The 8 crystals of space group Cmcm that contain tin in the table below are compared by their transverse speed of sound, mean nearest-neighbour distance and Young's modulus, which were computed with VASP at the PBEsol level.

```
crystal,transverse speed of sound (km/s),mean nearest-neighbour distance (Å),Young's modulus (GPa)
BaSn,1.71,3.27,42.0
Sn,1.84,2.82,45.8
SrSn,2.11,3.18,56.3
CaSn,2.32,3.06,60.7
Na2SnO3,2.61,2.07,70.3
SnSbClO2,2.22,2.38,74.8
Li4SnO4,3.37,1.95,107.0
Si3Sn,3.60,2.40,116.7
```

In most cases, the crystals with a higher transverse speed of sound are also the ones whose Young's modulus is higher, so the two properties tend to rise together. CaSn does not follow this trend, however: its transverse speed of sound is higher than that of SnSbClO2 (2.32 km/s against 2.22 km/s), yet its Young's modulus, 60.7 GPa, is lower than the 74.8 GPa of SnSbClO2. The two ends of the range of Young's modulus are Si3Sn, with the highest Young's modulus of 116.7 GPa, and BaSn, with the lowest Young's modulus of 42.0 GPa.